The density of states near the Fermi level and minimum optical phonon frequency given below for 13 crystals of space group Pmm2 come from calculations with PBEsol in VASP.

| crystal | DOS within 0.2 eV of the Fermi level (states/eV per atom) | min. optical phonon at Γ (cm⁻¹) |
|---|---|---|
| CoNiPd2 | 1.074 | 122.2 |
| FeCoNiPt | 1.024 | 123.0 |
| AlCuRu2 | 0.928 | 97.8 |
| Hf3Zn | 0.879 | 53.3 |
| CoCu3 | 0.838 | 108.0 |
| Ta2WMoC4 | 0.538 | 92.4 |
| VMoN2 | 0.459 | 236.4 |
| PtIrSi2 | 0.381 | 98.4 |
| Au3Sb | 0.304 | 35.3 |
| Ag3P | 0.304 | 17.4 |
| ZrHfTi2N4 | 0.273 | 153.1 |
| TaVN2 | 0.099 | 244.0 |
| SiGe2Pb | 0.083 | 51.2 |

The highest minimum optical phonon frequency in the table belongs to TaVN2, at 244.0 cm⁻¹, while Ag3P has the lowest, at 17.4 cm⁻¹. Within this table, the density of states near the Fermi level and the minimum optical phonon frequency show no clear relation to each other. The mean minimum optical phonon frequency is 211.2 cm⁻¹ among the 3 crystals that contain nitrogen and 79.9 cm⁻¹ among those that do not.